### Shear modulus and minimum optical phonon frequency of crystals that contain gallium

This table covers 12 crystals that contain gallium. Its columns give the shear modulus and minimum optical phonon frequency, computed with MACE-MPA-0 using MACE 0.3.16. The mean atomic mass is not a calculated result. It follows directly from the formula.

```
crystal        structure  mean atomic mass (u)  shear modulus (GPa)  min. optical phonon at Γ (cm⁻¹)
Ga7BiAs3N3           R3m                    69                17.44                             17.9
AlGaAg2S4          I-42m                    55                20.23                             46.1
Mn2AlGaPb2          P4mm                   103                20.79                             50.3
NaEuGa6           P4/mmm                    74                22.00                            -27.3
SmGa2FeNi          I-4m2                    81                23.75                             60.0
YSc3Ga3In2As9       P31m                    74                25.69                             46.4
Ga7As3PN3            R3m                    56                32.82                             35.3
AlGa4BAs6             Cm                    64                33.23                             64.8
AlGa4As5              Cm                    68                33.77                             71.1
AlGa2As2P             C2                    58                39.60                             82.6
Al3Ga3PN5             Cm                    33                77.87                            127.8
Sc2AlGaO6          P-6m2                    28                88.96                            119.2
```

Al3Ga3PN5 has the highest minimum optical phonon frequency here, 127.8 cm⁻¹. NaEuGa6 has the lowest, -27.3 cm⁻¹. Now compare the shear modulus with the minimum optical phonon frequency. Crystals whose shear modulus is higher mostly have a higher minimum optical phonon frequency too. This is a tendency, not a strict rule.

Not every pair follows this. For Ga7As3PN3, the shear modulus is 32.82 GPa, above the 20.79 GPa of Mn2AlGaPb2. But the minimum optical phonon frequency of Ga7As3PN3 is 35.3 cm⁻¹, which is lower than the 50.3 cm⁻¹ of Mn2AlGaPb2. The same thing happens with NaEuGa6 and AlGaAg2S4. NaEuGa6 has a shear modulus of 22.00 GPa, and AlGaAg2S4 has 20.23 GPa. That gives NaEuGa6 the higher shear modulus. But in minimum optical phonon frequency it is -27.3 cm⁻¹ against 46.1 cm⁻¹, so NaEuGa6's minimum optical phonon frequency is lower. Group the crystals. The 7 that contain aluminium have a mean minimum optical phonon frequency of 80.3 cm⁻¹. The remaining ones have a mean of 26.5 cm⁻¹. Here is how to read a minus sign in this table. It marks an imaginary phonon frequency. An imaginary frequency means the structure is not stable in this form. We should keep in mind that not all of these crystals may be makeable. Calculations of this kind cannot show that. Some exist only on paper.